## The formation energy, volume per atom and minimum direct gap of crystals of four elements

The table below lists the calculated formation energy, volume per atom and minimum direct gap of 10 crystals of four elements, obtained with PBEsol in the unnamed plane-wave code.

| crystal | formation energy (eV/atom) | volume per atom (Å³) | minimum direct gap (eV) |
|---|---|---|---|
| CaTi2SnO6 (P4mm) | −2.767 | 12.41 | 2.466 |
| NaLaZr2O6 (Fm-3m) | −3.107 | 13.81 | 2.612 |
| CrAg6GeS8 (Pm) | −0.233 | 21.12 | 0.561 |
| ZnAu2SiS4 (Pmn2_1) | −0.367 | 20.08 | 1.423 |
| BaSrZr2O6 (Cmmm) | −3.359 | 14.21 | 3.327 |
| Ba2HfTiO6 (Amm2) | −3.321 | 13.66 | 3.057 |
| ZrSiGe2O8 (P3m1) | −2.274 | 22.10 | 3.209 |
| SrCaTi2O6 (I-42m) | −3.241 | 11.40 | 2.247 |
| MgZn2Cd2Te5 (R3m) | −0.457 | 31.46 | 0.780 |
| HfTiPb2O6 (P2_1/c) | −2.457 | 12.87 | 1.358 |

In this set the minimum direct gap and the formation energy pull in opposite directions: where the minimum direct gap is larger, the formation energy is mostly lower. Not every crystal follows this pattern. Compare ZrSiGe2O8 and SrCaTi2O6, whose minimum direct gap values are 3.209 eV and 2.247 eV, respectively. Although the minimum direct gap of ZrSiGe2O8 is larger, its formation energy (−2.274 eV/atom) is higher than that of SrCaTi2O6 (−3.241 eV/atom). Splitting the table helps here: the 7 crystals that contain oxygen average −2.932 eV/atom in formation energy, the remaining ones −0.352 eV/atom.